# Mean nearest-neighbour distance and density of crystals of four elements

Here we have 13 crystals of four elements, and the table gives their mean nearest-neighbour distance and density as we calculate them with MACE-MPA-0 in MACE. One column is not a calculated result: the mean atomic mass, which we read off the formula.

```
crystal      structure  mean nearest-neighbour distance (Å)  mean atomic mass (u)  density (g/cm³)
GaSnBO4           Pnma                               1.6606                 37.61             4.93
LaMgAlO4          I4mm                               1.9030                 36.31             4.80
ZnGa2GeO6        P-6m2                               1.9047                 37.34             5.46
CsNa2BO3          Pmmn                               1.9214                 33.96             3.72
KLi2AuO2          I4mm                               2.1082                 46.99             5.27
ZrTiNbN3          Imm2                               2.1820                 45.67             6.90
TaAlSiC            R3m                               2.2303                 62.01             7.76
ZrSi4Ge4C          R3m                               2.2763                 50.61             4.29
HfGaNi2As         I4mm                               2.4519                 88.10             9.95
Zn6Te2SeS3        Pmm2                               2.4551                 68.55             4.79
LiNi3Cu3Sn        Amm2                               2.5427                 61.55             8.08
RhIr3Sb4Se4         R3                               2.5824                123.54            10.07
Ti2TaNbMo4        P2/m                               2.7207                 94.17             9.52
```

The table shows a clear tendency. Crystals whose mean nearest-neighbour distance is larger mostly have a mean atomic mass that is higher too. One exception shows up with CsNa2BO3 and GaSnBO4: CsNa2BO3 has the larger mean nearest-neighbour distance (1.9214 Å against 1.6606 Å), and still its mean atomic mass is lower, 33.96 u against 37.61 u.

We also see it for LiNi3Cu3Sn compared with HfGaNi2As: LiNi3Cu3Sn has the larger mean nearest-neighbour distance, 2.5427 Å to 2.4519 Å, while its mean atomic mass of 61.55 u is lower than the 88.10 u we get for HfGaNi2As. Of all these crystals, GaSnBO4 shows the smallest mean nearest-neighbour distance at 1.6606 Å, while Ti2TaNbMo4 reaches 2.7207 Å, the largest mean nearest-neighbour distance here. Keep in mind that calculations like these cannot show whether every one of these crystals can be made. Some exist only on paper.